Using PBEsol in GPAW, we calculated the defect formation energy and density of states near the Fermi level of 8 point defects in crystals that contain arsenic, and the results are collected in the table below.

```
crystal,crystal structure,defect,defect formation energy (eV),DOS within 0.4 eV of the Fermi level (states/eV per atom)
Mg6SnAs,Amm2,"Mg vacancy (next to 2 As and 10 Mg), cell of 31 atoms",0.2,0.361
Al7GaAs8,C2/m,"Al-on-As antisite (site 1 of 3), cell of 32 atoms",1.4,0.268
NbSiAs,P4/nmm,"As vacancy, cell of 23 atoms",2.9,0.325
CdSnAsP,R3m,"P vacancy, cell of 27 atoms",1.0,0.306
BeGeAsP,R3m,"As-on-Ge antisite, cell of 28 atoms",1.0,0.144
TaNbAsP,Imm2,"As-on-Ta antisite, cell of 36 atoms",3.7,0.311
Ga2InSbAs2,P3m1,"Ga-on-As antisite (next to 3 Ga and 1 In), cell of 24 atoms",1.5,0.235
CaAlAs,P3m1,"As vacancy, cell of 26 atoms",2.3,0.234
```

As far as this table goes, the defect formation energy and the density of states near the Fermi level seem to be unrelated. The defect formation energy spans the range from 0.2 eV for the Mg vacancy in Mg6SnAs to 3.7 eV for the As-on-Ta antisite in TaNbAsP. Each defect carries no charge, and its energy assumes that atoms are exchanged with the pure elements.